### Calculated Fermi velocity and volume per atom of crystals of two elements

This table collects the Fermi velocity and volume per atom of 10 crystals of two elements. Each value was calculated in the unnamed code with r2SCAN+SOC.

| crystal | structure | mean Fermi velocity (×10⁵ m/s) | volume per atom (Å³) |
|---|---|---|---|
| TiTa | Cmmm | 3.50 | 17.514 |
| NaIn | Fd-3m | 6.74 | 24.567 |
| WN | rock salt | 7.62 | 10.175 |
| ThAu2 | P6/mmm | 4.92 | 22.642 |
| Zr2S | CdI2 type | 3.88 | 20.326 |
| YC2 | I4/mmm | 9.61 | 13.926 |
| VRu | CsCl type | 3.16 | 13.314 |
| InSb | rock salt | 9.55 | 28.272 |
| NbMo | CsCl type | 8.73 | 16.684 |
| W2C | CdI2 type | 6.84 | 12.470 |

The Fermi velocity and the volume per atom show no clear relation in this table.